Computed mean nearest-neighbour distance, effective hole mass and minimum direct gap for a set of crystals of four elements

The following table reports calculated mean nearest-neighbour distance, effective hole mass and minimum direct gap for 12 crystals of four elements, obtained with rVV10 in VASP.

\begin{tabular}{lrrrr}
\hline
crystal & structure & mean nearest-neighbour distance (Å) & hole mass (mₑ) & minimum direct gap (eV) \\
\hline
H4CSN2 & P2\_1/c & 1.1523 & 3.108 & 4.12 \\
H4CN2O & Pnma & 1.0860 & 3.626 & 4.95 \\
Al2GaIn2N5 & R3m & 1.9744 & 0.332 & 0.60 \\
GeBiSbSe4 & R3m & 2.8607 & 0.486 & 0.42 \\
BaMoGeO6 & P312 & 2.0278 & 2.999 & 1.55 \\
GeBi2Sb2S7 & P3m1 & 2.7653 & 0.400 & 0.46 \\
Al4TeSeS2 & P3m1 & 2.4716 & 0.313 & 0.94 \\
Sc2GeSb2Te7 & P3m1 & 2.9754 & 0.368 & 0.52 \\
ScGe2SbTe5 & P3m1 & 2.9688 & 0.167 & 0.47 \\
ScGe2SbS5 & P3m1 & 2.6586 & 1.302 & 0.89 \\
H4SeCN2 & Pmc2\_1 & 1.1731 & 1.053 & 2.62 \\
ScGe2SbSe5 & P3m1 & 2.7801 & 0.785 & 0.67 \\
\hline
\end{tabular}

The minimum direct gap and the mean nearest-neighbour distance are inversely correlated: where the minimum direct gap is larger, the mean nearest-neighbour distance is usually smaller. For Al4TeSeS2 and Al2GaIn2N5 the trend is reversed: Al4TeSeS2 has the larger minimum direct gap of the two (0.94 eV against 0.60 eV), while its mean nearest-neighbour distance is larger (2.4716 Å against 1.9744 Å).

Along the series ScGe2SbS5 2.6586 Å, ScGe2SbSe5 2.7801 Å, ScGe2SbTe5 2.9688 Å, in which a single element is replaced by the next member down its group, the mean nearest-neighbour distance increases at every step. Values of the mean nearest-neighbour distance span the interval between 1.0860 Å, found for H4CN2O, and 2.9754 Å, found for Sc2GeSb2Te7.

Not every crystal treated here is necessarily one that can be made, since calculations of this kind do not show this, and some exist only on paper.